The lattice parameters a of crystals of space group Cmmm that contain cobalt

The table below lists the lattice parameters a of 8 crystals of space group Cmmm that contain cobalt, which we calculate with r2SCAN in GPAW. The mean atomic mass in the table is not a result of the calculations but follows from the formula.

```
crystal      a (Å)  mean atomic mass (u)
CoNi4PdSi12   5.46                    41
HfTiCo4Ge4    5.30                    75
ZrHfCo4Ge4    5.37                    80
Al4CoNiRu2    5.91                    53
HfTaCo4Ge4    5.28                    89
Co3RuSi8      7.59                    42
Co3NiSi8      7.56                    38
GaFeCo2       5.65                    61
```

The lattice parameter a ranges from 5.28 Å for HfTaCo4Ge4 to 7.59 Å for Co3RuSi8. In most cases, a crystal with a higher mean atomic mass has a smaller lattice parameter a. Compared with CoNi4PdSi12, Al4CoNiRu2 has a higher mean atomic mass, 53 u against 41 u, but a lattice parameter a that is larger, 5.91 Å against 5.46 Å.

The calculations do not establish that all of these crystals can be made. Several of them exist only in theory.